For this entry we calculated the mean nearest-neighbour distance and surface energy of 11 films that contain arsenic, using MACE-MPA-0 as implemented in MACE.

| crystal | crystal structure | film | mean nearest-neighbour distance (Å) | surface energy (J/m²) |
|---|---|---|---|---|
| BeGeAsP(11-20) | R3m | 7.6 Å | 2.230 | 0.618 |
| Ga4InAs2P3(11-20) | R3m | 7.9 Å | 2.391 | 0.576 |
| ThCo2As2(100) | P4/nmm | 8.3 Å | 2.443 | 1.149 |
| Al2GaAs3(100) | I-4m2 | 8.1 Å | 2.456 | 0.617 |
| AlGa3SbAs3(010) | Cm | 4.1 Å | 2.470 | 0.491 |
| Ga4CdAs4Se(11-20) | R3m | 8.2 Å | 2.481 | 0.463 |
| Ga3InSbAs3(010) | Cm | 4.2 Å | 2.497 | 0.405 |
| BaFe2As2(100) | I4/mmm | 5.9 Å | 2.535 | 1.034 |
| Al5Sb3As2(100) | I-4m2 | 8.5 Å | 2.545 | 0.527 |
| CdAs(001) | Pbca | 4.1 Å | 2.566 | 0.368 |
| In3SbAsP(11-20) | P3m1 | 4.4 Å | 2.605 | 0.359 |

On the whole, the surface energy goes down as the mean nearest-neighbour distance goes up. Expect some exceptions. An exception to watch for is BaFe2As2(100). Its mean nearest-neighbour distance of 2.535 Å is above the 2.391 Å of Ga4InAs2P3(11-20), and still its surface energy (1.034 J/m²) is higher than that of Ga4InAs2P3(11-20) (0.576 J/m²).